Calculated band gaps for crystals that contain cadmium

This table lists the band gaps of 15 crystals that contain cadmium, as calculated with PBEsol in VASP. No calculation is involved in the mean atomic mass, which is taken from the formula.

| crystal | structure | band gap (eV) | mean atomic mass (u) |
|---|---|---|---|
| NaCd13 | Fm-3c | 0.000 | 106 |
| MgTi2CdO6 | R3 | 3.041 | 33 |
| Sc2AlGaCd2O8 | Pm | 1.988 | 39 |
| Ga5Cd3 | Pmm2 | 0.000 | 86 |
| CdSe | NiAs type | 0.000 | 96 |
| BaSrCd4Si4 | Cm | 0.000 | 79 |
| GaCd2AuS4 | I-42m | 0.287 | 77 |
| Mg2ZnCd2Se2S3 | Cm | 1.477 | 59 |
| ZnCd5SeS5 | P3m1 | 0.711 | 72 |
| CdAg6Cl8 | Fm-3m | 0.906 | 70 |
| CdGeP2 | R3m | 0.000 | 62 |
| Zn2Be3Cd2Te7 | R3m | 1.285 | 91 |
| In2CdSe4 | Ama2 | 0.423 | 94 |
| MgCd3S4 | P2_1/m | 0.508 | 61 |
| MgCd7Se2S6 | P3m1 | 0.758 | 73 |

A mean band gap of 1.446 eV is found for the 4 crystals that contain magnesium, against 0.509 eV for the others. The table shows a tendency for a larger band gap to go along with a lower mean atomic mass. Against the tendency, Zn2Be3Cd2Te7 has a larger band gap than CdGeP2 (1.285 eV against 0.000 eV) and still a mean atomic mass that is higher, 91 u against 62 u. Some of these crystals exist only on paper, and calculations like these cannot show whether all of them can be made.